**Minimum optical phonon frequency, formation energy, maximum zone-centre phonon frequency without LO shift and band gap for a set of crystals of space group R-3m**

For 9 crystals of space group R-3m we computed the minimum optical phonon frequency, formation energy, maximum zone-centre phonon frequency without LO shift and band gap at the PBE level in VASP. The results are given in the following table.

```
crystal   min. optical phonon at Γ (cm⁻¹)  formation energy (eV/atom)  max. phonon at Γ, no LO shift (cm⁻¹)  band gap (eV)
LiAg3O2                                61                     −0.5547                                   767           0.90
LaTaO4                               −159                     −3.0638                                   684           2.63
TaVO4                                 −47                     −2.4005                                   661           0.53
CuRhO2                                130                     −0.6499                                   655           0.65
LiGaF4                                −83                     −2.5349                                   537           4.33
ZnSnN2                                 47                      0.3165                                   528           0.44
NbMo                                  170                      0.2551                                   222           0.00
MgPb3Se4                               37                     −0.7052                                   220           0.41
Cs2BrCl                                43                     −1.9357                                   109           4.43
```

Looking at the minimum optical phonon frequency, NbMo comes out on top with 170 cm⁻¹, and LaTaO4 comes last with −159 cm⁻¹. Broadly speaking, the crystals whose formation energy is higher are also the ones whose minimum optical phonon frequency is higher. For ZnSnN2 against CuRhO2 it works the other way: the higher formation energy belongs to ZnSnN2 (0.3165 eV/atom against −0.6499 eV/atom), but the minimum optical phonon frequency of ZnSnN2 is lower (47 cm⁻¹ against 130 cm⁻¹).

Keep in mind when reading the phonon table that a negative frequency is really an imaginary one, and it signals that this form of the structure is not stable.